Using VASP, PBEsol calculations were carried out for 7 crystals that contain aluminium. The table holds their calculated elastic constant C44, shear modulus, Poisson's ratio and elastic constant C12.

| crystal | structure | C44 (GPa) | shear modulus (GPa) | Poisson's ratio | C12 (GPa) |
|---|---|---|---|---|---|
| GaAlSb2 | R-3m | 33.98 | 18.0 | 0.3730 | 41.0 |
| AlGaIn2As4 | P3m1 | 25.22 | 30.7 | 0.2858 | 44.1 |
| Al5As2P3 | I-4m2 | 56.08 | 43.2 | 0.2732 | 34.2 |
| AlFe3Co2 | P4/mmm | 138.79 | 75.5 | 0.3268 | 156.1 |
| Ti2AlCuO6 | R3 | 73.54 | 81.7 | 0.3275 | 189.4 |
| LuAlGa2O6 | R3 | 77.53 | 85.2 | 0.3112 | 169.0 |
| Al2O3 | R-3c | 142.95 | 154.4 | 0.2385 | 156.7 |

The highest elastic constant C12 in the table belonged to Ti2AlCuO6 (189.4 GPa), the lowest to Al5As2P3 (34.2 GPa). Crystals with a higher elastic constant C12 mostly had a higher shear modulus as well. An exception appeared between Ti2AlCuO6 and Al2O3. The elastic constant C12 was 189.4 GPa for Ti2AlCuO6 and 156.7 GPa for Al2O3, but the shear modulus was 81.7 GPa and 154.4 GPa, so the shear modulus of Ti2AlCuO6 was lower. For AlFe3Co2 the elastic constant C12 was 156.1 GPa and the shear modulus 75.5 GPa. For Al2O3 the elastic constant C12 was close, at 156.7 GPa, but the shear modulus was 154.4 GPa. Averaged over the 3 crystals that contain oxygen, the elastic constant C12 was 171.7 GPa, against 68.8 GPa for the rest. Calculations of this kind left open whether all these crystals can be made. Several of them are known only as computed structures.